### Table of volume per atom and formation energy for crystals of two elements

For 8 crystals of two elements, the volume per atom and formation energy were calculated with r2SCAN, using the unnamed plane-wave code, and the results are collected in the table. The mean atomic mass in the table is not a calculated result but follows directly from the formula.

| crystal | structure | volume per atom (Å³) | mean atomic mass (u) | formation energy (eV/atom) |
|---|---|---|---|---|
| GeSn3 | P3m1 | 32.06 | 107 | 0.06 |
| CuSn3 | P4/mmm | 22.85 | 105 | 0.25 |
| Zn2Bi | P6/mmm | 21.29 | 113 | 0.22 |
| Ga7Sn | R3 | 19.56 | 76 | 0.13 |
| MoSn2 | I4/mmm | 19.45 | 111 | 0.16 |
| Zr6C5 | C2/m | 14.34 | 55 | -1.03 |
| Rh8Mo | I4/mmm | 13.87 | 102 | -0.14 |
| Y2O3 | Pnma | 12.80 | 45 | -3.79 |

Of all crystals in the table, GeSn3 has the largest volume per atom, at 32.06 Å³, and Y2O3 the smallest, at 12.80 Å³. Crystals with a higher formation energy tend to have a larger volume per atom as well.

The tendency does not hold for Zn2Bi compared with GeSn3. With 0.22 eV/atom its formation energy is higher than the 0.06 eV/atom of GeSn3, while its volume per atom of 21.29 Å³ is smaller than 32.06 Å³. For the 4 crystals that contain tin, the volume per atom averages 23.48 Å³. The others average 15.57 Å³.